Here we have calculated the minimum direct gaps for 8 crystals of space group R-3m, using PBE as the method and CP2K as the program, and collected the results in a table. We should keep in mind that the mean atomic mass is fixed by the formula and is therefore not a calculated result.

```
crystal    mean atomic mass (u)  minimum direct gap (eV)
MgCN2                      16.1                    4.574
ScAgO2                     46.2                    2.985
Ba2TeO                    104.6                    1.554
LiCoO2                     24.5                    1.074
Sr2TeO                     79.7                    1.045
Ca2TeO                     55.9                    0.641
Pb5Se4S                   138.4                    0.446
Ge2Pb3Se5                 116.2                    0.245
```

Reading down the column, we find that the minimum direct gap is largest for MgCN2, at 4.574 eV, and smallest for Ge2Pb3Se5, at 0.245 eV. As a rule of thumb for this table, a higher mean atomic mass mostly comes with a smaller minimum direct gap, even if not every pair of crystals follows it.

We should not expect the rule to hold for every pair. For Ba2TeO and Ca2TeO, the mean atomic mass values are 104.6 u and 55.9 u, so Ba2TeO has the higher one, but the minimum direct gap values are 1.554 eV and 0.641 eV, and the minimum direct gap of Ba2TeO is larger. Going down a group of the periodic table, the minimum direct gap grows steadily in the series Ca2TeO 0.641 eV, Sr2TeO 1.045 eV, Ba2TeO 1.554 eV.